## Table of lattice parameter a and formation energy for crystals of the CdI2 type

This table gives calculated lattice parameter a and formation energy for 10 crystals of the CdI2 type. The calculations used WC and were run in SIESTA 5.4.2.

```json
[
  {"crystal": "BaSi2", "a (Å)": 4.06, "formation energy (eV/atom)": -0.4946},
  {"crystal": "Al2In", "a (Å)": 3.03, "formation energy (eV/atom)": 0.1408},
  {"crystal": "MgSi2", "a (Å)": 3.70, "formation energy (eV/atom)": 0.0436},
  {"crystal": "LiSi2", "a (Å)": 3.81, "formation energy (eV/atom)": 0.0407},
  {"crystal": "NaGe2", "a (Å)": 4.05, "formation energy (eV/atom)": -0.0548},
  {"crystal": "SrGe2", "a (Å)": 4.14, "formation energy (eV/atom)": -0.6153},
  {"crystal": "BaPb2", "a (Å)": 4.92, "formation energy (eV/atom)": -0.5618},
  {"crystal": "Fe2Ni", "a (Å)": 2.49, "formation energy (eV/atom)": 0.0548},
  {"crystal": "CaSi2", "a (Å)": 3.89, "formation energy (eV/atom)": -0.4459},
  {"crystal": "SrSi2", "a (Å)": 3.98, "formation energy (eV/atom)": -0.4787}
]
```

Across the table, the lattice parameter a is usually smaller where the formation energy is higher. The tendency does not hold for Al2In and Fe2Ni: Al2In has the higher formation energy of the two, 0.1408 eV/atom against 0.0548 eV/atom, but its lattice parameter a, 3.03 Å, is larger than that of Fe2Ni, 2.49 Å. Among these crystals, BaPb2 shows the largest lattice parameter a (4.92 Å), while Fe2Ni shows the smallest (2.49 Å). Along MgSi2 3.70 Å, CaSi2 3.89 Å, SrSi2 3.98 Å, BaSi2 4.06 Å, where a single element is exchanged for the one below it in the periodic table, every step brings an increase in lattice parameter a.